# Crystals of three elements, with computed volumes per atom

Calculations with PBE in GPAW 26.7.0 were carried out for 10 crystals of three elements, and the resulting volumes per atom are tabulated below. The mean atomic mass is included for reference. It is fixed by the formula and does not come from the calculations. Volumes calculated with PBE are usually slightly larger than measured ones, so the densities come out slightly too low.

| crystal | structure | mean atomic mass (u) | volume per atom (Å³) |
|---|---|---|---|
| NaGeN | P6_3mc | 36.54 | 14.620 |
| CaMg4Ta | P-6m2 | 53.04 | 24.260 |
| CuAgS2 | P2_1/c | 58.88 | 19.865 |
| SiGeSn | Pmna | 73.14 | 26.244 |
| LaSiGe | I-4m2 | 79.88 | 23.150 |
| Zn3Te2S | P-3m1 | 80.57 | 21.328 |
| HfPdGe2 | I4/mcm | 107.54 | 17.153 |
| Lu2InNi2 | P4/mbm | 116.43 | 19.028 |
| LaIr3Si2 | P6/mmm | 128.62 | 17.071 |
| Pb2SeS | C2/m | 131.36 | 28.428 |

The largest volume per atom in the table is found for Pb2SeS, at 28.428 Å³, and the smallest volume per atom for NaGeN, at 14.620 Å³. No clear relation between the mean atomic mass and the volume per atom can be seen in this table.